The following table reports calculated net spin moments per atom for 12 crystals that contain oxygen, obtained with PBEsol+U in Quantum ESPRESSO. Structural relaxation had been carried out separately with PBEsol before the properties were computed. The mean atomic mass is determined by the composition and is therefore not an outcome of the calculations.

\begin{tabular}{lrrr}
\hline
crystal & structure & net moment per atom (μB) & mean atomic mass (u) \\
\hline
VMnPb3O8 & R3m & 0.15 & 66 \\
Ba2NiWO6 & Fm-3m & 0.20 & 61 \\
BaSrNiWO6 & F-43m & 0.20 & 56 \\
BaMnO3 & P6\_3mc & 0.60 & 48 \\
CdFe2O4 & I4\_1/amd & 0.00 & 41 \\
TiNi4SnO8 & F-43m & 0.57 & 38 \\
CsLiMn3O6 & C2 & 0.27 & 36 \\
TiNi4GeO8 & F-43m & 0.57 & 35 \\
TiNi4SiO8 & F-43m & 0.57 & 31 \\
Na3Cr3GeO8 & P2/m & 0.20 & 28 \\
NaLiMn3O6 & C2 & 0.45 & 26 \\
SrV2P4O14 & P-1 & 0.19 & 26 \\
\hline
\end{tabular}

Of all entries, the net spin moment per atom is largest for BaMnO3, at 0.60 μB, and smallest for CdFe2O4, at 0.00 μB. We find no evident connection between the mean atomic mass and the net spin moment per atom for this set of crystals. A mean net spin moment per atom of 0.57 μB is found for the 3 crystals that contain titanium, and one of 0.25 μB for all others.